**Table of volume per atom, density of states near the Fermi level and bulk modulus for crystals that contain silver**

The table lists 12 crystals that contain silver with their volume per atom, density of states near the Fermi level and bulk modulus. Every value comes from my PBEsol calculations in Quantum ESPRESSO.

| crystal | structure | volume per atom (Å³) | DOS within 0.2 eV of the Fermi level (states/eV per atom) | bulk modulus (GPa) |
|---|---|---|---|---|
| AlCuAg | P3m1 | 14.5 | 0.3 | 123.0 |
| AgRu | P4/mmm | 15.0 | 1.4 | 206.2 |
| Ti2CuAg | P4/mmm | 15.0 | 1.3 | 133.7 |
| CuAg7 | Fm-3m | 16.1 | 0.3 | 123.9 |
| LiAgPtSn | F-43m | 16.3 | 0.3 | 117.6 |
| Al3Ag | P-6m2 | 16.3 | 0.3 | 92.5 |
| Al3Ag | I4/mmm | 16.4 | 0.3 | 91.8 |
| ScAlAg2 | Heusler | 17.2 | 0.4 | 107.9 |
| MgAgPdSn | F-43m | 17.4 | 0.3 | 103.6 |
| MgCdAg2 | Heusler | 17.8 | 0.3 | 85.7 |
| SrAg2Si2 | I4/mmm | 19.5 | 0.3 | 84.5 |
| CuAgSn2 | P-3m1 | 20.3 | 0.3 | 83.3 |

I see a general trend: a higher bulk modulus usually comes with a smaller volume per atom. I'd point out ScAlAg2 and Al3Ag (P-6m2) as a counterexample. ScAlAg2 has a bulk modulus of 107.9 GPa and Al3Ag (P-6m2) one of 92.5 GPa, while their volumes per atom are 17.2 Å³ and 16.3 Å³, so the volume per atom of ScAlAg2 is larger. The same happens with MgAgPdSn and Al3Ag (I4/mmm). The bulk modulus is 103.6 GPa for MgAgPdSn and 91.8 GPa for Al3Ag (I4/mmm), so the bulk modulus of MgAgPdSn is higher, and still the volume per atom of MgAgPdSn (17.4 Å³) is larger than that of Al3Ag (I4/mmm) (16.4 Å³). The spread in bulk modulus is set by AgRu, at 206.2 GPa, and CuAgSn2, at 83.3 GPa.